The volume per atom and formation energy of 14 crystals of space group P-62m are given below. These values come from calculations with PBEsol in VASP 6.6.1. Note on the mass column: it comes from the formula alone, not from the calculations.

| crystal | mean atomic mass (u) | volume per atom (Å³) | formation energy (eV/atom) |
|---|---|---|---|
| Zr3Cu4Pb2 | 104.70 | 17.9 | -0.13 |
| V10Si3Sn3 | 59.36 | 14.7 | -0.19 |
| Zr6Al2Co | 73.36 | 19.5 | -0.36 |
| Fe6Si2B | 44.67 | 10.4 | -0.41 |
| Zr6AlCoSb | 83.89 | 20.1 | -0.49 |
| CaHgBi | 149.88 | 28.9 | -0.54 |
| TiGaNi | 58.76 | 13.4 | -0.60 |
| FeCoP | 48.58 | 10.5 | -0.64 |
| Pd2Si | 80.31 | 13.9 | -0.76 |
| Ca3Ag3AsP2 | 64.52 | 19.7 | -0.81 |
| LaRhSb | 121.19 | 22.3 | -0.97 |
| Hf2NbMo3N6 | 68.48 | 10.5 | -1.08 |
| K3Ta3B2O12 | 43.69 | 13.1 | -2.72 |
| Y3GeF5 | 48.26 | 17.2 | -3.06 |

Of all the crystals, CaHgBi has the largest volume per atom, with 28.9 Å³. At the other end stands Fe6Si2B, with 10.4 Å³. Next we compare the volume per atom with the mean atomic mass. Crystals with a larger volume per atom mostly have a higher mean atomic mass as well. An exception to the trend: Y3GeF5 has a larger volume per atom than Hf2NbMo3N6 (17.2 Å³ against 10.5 Å³), but a lower mean atomic mass (48.26 u against 68.48 u).